**The gap between filled and empty levels and defect formation energy of point defects in crystals that contain carbon**

For 11 point defects in crystals that contain carbon, the gap between filled and empty levels and defect formation energy given below were calculated with r2SCAN using GPAW 26.7.0.

| crystal | crystal structure | defect | gap between filled and empty levels (eV) | defect formation energy (eV) |
|---|---|---|---|---|
| Si5SnC6 | P31m | C-on-Si antisite (site 2 of 2), cell of 36 atoms | 2.57 | 3.6 |
| GeC7 | P-43m | Ge-on-C antisite (next to 3 C and 1 Ge), cell of 64 atoms | 1.90 | 5.3 |
| Si4SnC5 | I-4 | Sn-on-C antisite (next to 4 Si), cell of 40 atoms | 1.05 | 6.9 |
| MgGeCS | Pmm2 | S-on-Ge antisite, cell of 32 atoms | 0.74 | 1.9 |
| Si5Ge2C | I-4 | Ge-on-Si antisite (next to 1 C), cell of 32 atoms | 0.46 | 0.3 |
| SiGe2C3 | Cm | Si-on-C antisite (site 3 of 3), cell of 36 atoms | 0.36 | 0.9 |
| SnC | P6_3mc | C vacancy (site 2 of 2), cell of 31 atoms | 0.00 | 0.8 |
| HfSiC2 | P3m1 | C vacancy (next to 1 Hf and 3 Si), cell of 31 atoms | 0.00 | 2.2 |
| CaCO3 | R-3c | Ca vacancy, cell of 39 atoms | 0.00 | 10.8 |
| Y3C2I | P-3m1 | I vacancy, cell of 23 atoms | 0.00 | 3.3 |
| Y2CS | R-3m | C-on-S antisite, cell of 28 atoms | 0.00 | 6.7 |

The table shows no clear relation between the defect formation energy and the gap between filled and empty levels. The mean gap between filled and empty levels is 1.21 eV for the 3 crystals that contain tin and 0.43 eV for all other crystals in the table. Each defect is neutral, and its energy is calculated for atoms exchanged with the pure elements.